Calculated values of effective electron mass, effective hole mass and minimum direct gap are reported here for 9 crystals of space group P3m1. They were obtained with GPAW at the PBEsol+D3 level. Structural relaxation had been carried out with PBEsol before the present calculations. The mean atomic mass requires no calculation, being determined by the composition of each crystal.

```json
[
  {"crystal": "CaZn3O4", "mean atomic mass (u)": 37.53, "electron mass (mₑ)": 0.215, "hole mass (mₑ)": 1.2, "minimum direct gap (eV)": 1.0},
  {"crystal": "MgZn2Te3", "mean atomic mass (u)": 89.64, "electron mass (mₑ)": 0.101, "hole mass (mₑ)": 0.2, "minimum direct gap (eV)": 1.3},
  {"crystal": "MgZn2Se3", "mean atomic mass (u)": 65.33, "electron mass (mₑ)": 0.114, "hole mass (mₑ)": 0.3, "minimum direct gap (eV)": 1.5},
  {"crystal": "MgZn2S3", "mean atomic mass (u)": 41.87, "electron mass (mₑ)": 0.185, "hole mass (mₑ)": 0.4, "minimum direct gap (eV)": 2.2},
  {"crystal": "Al2GaInN4", "mean atomic mass (u)": 36.82, "electron mass (mₑ)": 0.199, "hole mass (mₑ)": 0.7, "minimum direct gap (eV)": 1.2},
  {"crystal": "Zn3Cd3SeS5", "mean atomic mass (u)": 64.39, "electron mass (mₑ)": 0.125, "hole mass (mₑ)": 0.3, "minimum direct gap (eV)": 1.1},
  {"crystal": "Al2InAsP2", "mean atomic mass (u)": 50.94, "electron mass (mₑ)": 0.339, "hole mass (mₑ)": 0.2, "minimum direct gap (eV)": 1.6},
  {"crystal": "Mg4TeSe3", "mean atomic mass (u)": 57.72, "electron mass (mₑ)": 0.177, "hole mass (mₑ)": 0.5, "minimum direct gap (eV)": 1.5},
  {"crystal": "CdZnS2", "mean atomic mass (u)": 60.48, "electron mass (mₑ)": 0.143, "hole mass (mₑ)": 0.4, "minimum direct gap (eV)": 1.3}
]
```

Replacing one element by the one below it in the same group lowers the effective hole mass at every step: MgZn2S3 0.4 mₑ, MgZn2Se3 0.3 mₑ, MgZn2Te3 0.2 mₑ. There is a general tendency for the effective hole mass to decrease as the mean atomic mass increases. MgZn2Se3 and Al2InAsP2 provide a counterexample. The mean atomic mass of MgZn2Se3 is higher (65.33 u against 50.94 u), but the effective hole mass of MgZn2Se3 is larger (0.3 mₑ against 0.2 mₑ).

The calculations say nothing about whether all of these crystals can be made. Some of them have so far been described only on paper.